The table lists the elastic constant C12, transverse speed of sound, elastic constant C11 and longitudinal speed of sound of 6 crystals with the zinc-blende structure that contain sulfur, which I calculated with PET-OMAD-S in UPET.

| crystal | C12 (GPa) | transverse speed of sound (km/s) | C11 (GPa) | longitudinal speed of sound (km/s) |
|---|---|---|---|---|
| MgS | 49 | 2.918 | 69.23 | 6.18 |
| HgS | 54 | 1.346 | 67.40 | 3.17 |
| CdS | 54 | 1.849 | 72.12 | 4.12 |
| ZnS | 62 | 2.811 | 102.33 | 5.34 |
| BeS | 63 | 5.098 | 151.35 | 8.55 |
| CuS | 89 | 1.781 | 101.74 | 4.90 |

As a tendency, I see a higher elastic constant C12 in the crystals whose elastic constant C11 is higher. This does not hold for MgS and HgS. With 69.23 GPa against 67.40 GPa, MgS has the higher elastic constant C11, yet its elastic constant C12 is lower: 49 GPa against 54 GPa. At the top of the range in elastic constant C12 is CuS with 89 GPa, at the bottom MgS with 49 GPa.